**Ionisation energy and band gap of films with (110) faces, calculated values**

The table lists the ionisation energy and band gap of 13 films with (110) faces, calculated with HSE06@PBE in GPAW 26.7.0. The structures used here are those obtained from an earlier relaxation with PBEsol.

| crystal | crystal structure | film | ionisation energy (eV) | band gap (eV) |
|---|---|---|---|---|
| SiGeO4(110) | I4_1md | 8.6 Å | 9.8 | 4.9 |
| Zn2GeO4(110) | I-42d | 10.1 Å | 9.3 | 3.5 |
| SrF2(110) | fluorite | 4.1 Å | 8.9 | 7.9 |
| In2Ge2O7(110) | C2/m | 5.2 Å | 8.8 | 3.4 |
| NaF(110) | rock salt | 9.8 Å | 8.1 | 7.0 |
| MgSe(110) | zinc blende | 8.4 Å | 7.0 | 3.7 |
| KCl(110) | – | 9 Å, K at the surface | 6.9 | 5.7 |
| ZrSiO4(110) | F-43m | 5.8 Å | 6.7 | 3.1 |
| ZrSnS4(110) | Imma | 5.1 Å | 6.6 | 2.2 |
| AlAgSe2(110) | I-42d | 10.4 Å | 6.5 | 2.7 |
| GaP(110) | zinc blende | 3.9 Å | 6.0 | 2.6 |
| Zn3Se2O(110) | – | 12 Å, O at the surface | 5.8 | 1.4 |
| CdTe(110) | zinc blende | 6.9 Å | 5.6 | 2.2 |

Crystals with a larger band gap tend to have a higher ionisation energy as well. The tendency does not hold for NaF(110) and Zn2GeO4(110). Although NaF(110) has a larger band gap (7.0 eV, against 3.5 eV for Zn2GeO4(110)), its ionisation energy of 8.1 eV is lower than the 9.3 eV of Zn2GeO4(110).